In the following table, 8 crystals that contain yttrium are compared by their band gaps. These values come from calculations with HSE06 in Quantum ESPRESSO 7.5. A separate method, PBEsol, was used to relax the crystal structures before these calculations were made. The column with the mean atomic mass follows from the formula alone and is not a calculated result.

| crystal | mean atomic mass (u) | band gap (eV) |
|---|---|---|
| Y2Si2O7 (C2/m) | 31.45 | 6.5 |
| Y2Ti2O7 (Fd-3m) | 35.05 | 4.5 |
| YF3 (R-3c) | 36.48 | 9.3 |
| YNbO4 (P-4m2) | 40.97 | 3.1 |
| LuYMgO4 (I4mm) | 50.31 | 4.7 |
| YScTa2O8 (P2) | 51.98 | 5.9 |
| LaYO3 (P3m1) | 55.16 | 5.5 |
| LaYO3 (R-3c) | 55.16 | 5.8 |

The mean atomic mass and the band gap do not seem to be related in any clear way for these crystals. The band gap ranges from 3.1 eV for YNbO4 up to 9.3 eV for YF3.